### Crystals that contain selenium: formation energy and band gap

We calculated the formation energy and band gap of 14 crystals that contain selenium with PBE, using GPAW, and collected the results in the table below. The mean atomic mass comes straight from the formula, not from the calculations.

```
crystal             formation energy (eV/atom)  mean atomic mass (u)  band gap (eV)
ZrHfSe4 (R-3m)                           −1.02                 97.60           0.00
NaGaSe2 (I4/mcm)                         −0.84                 62.66           1.62
Mg4Zn4Te5Se3 (Pm)                        −0.74                 77.10           1.18
MgCr4CuSe8 (F-43m)                       −0.60                 66.26           0.00
ZrAl2PbSe6 (I-42m)                       −0.59                 82.62           0.00
MgPb4Te2Se3 (Cm)                         −0.57                134.52           0.78
Cd4TeSe2S (Pm)                           −0.57                 95.91           0.24
Pb3TeSe2 (C2/c)                          −0.50                151.19           0.48
CdSn2Se3 (P-3m1)                         −0.44                 97.79           0.00
KAg3Se2 (C2/m)                           −0.42                 86.77           0.00
SnBi2Se3 (Immm)                          −0.24                128.93           0.00
Ge3PbTe2SeS (Pm)                         −0.22                 98.92           0.44
Hg5PbTe5Se (P3m1)                        −0.19                160.59           0.00
Zn4PtTe4Se (P4mm)                        −0.06                104.60           0.00
```

Ordering the crystals by rising mean atomic mass puts them roughly in order of rising formation energy too. Pb3TeSe2 and Ge3PbTe2SeS are an exception. Pb3TeSe2 has a higher mean atomic mass than Ge3PbTe2SeS (151.19 u and 98.92 u), but a lower formation energy (−0.50 eV/atom and −0.22 eV/atom). The formation energy is highest for Zn4PtTe4Se (−0.06 eV/atom) and lowest for ZrHfSe4 (−1.02 eV/atom). The mean atomic mass of ZrHfSe4 (97.60 u) is close to that of Ge3PbTe2SeS (98.92 u). Their formation energy, however, differs clearly, at −1.02 eV/atom against −0.22 eV/atom.

PBE usually gives band gaps that are smaller than the measured ones. These calculations do not show whether all of these crystals can be made. Some of them exist only on paper.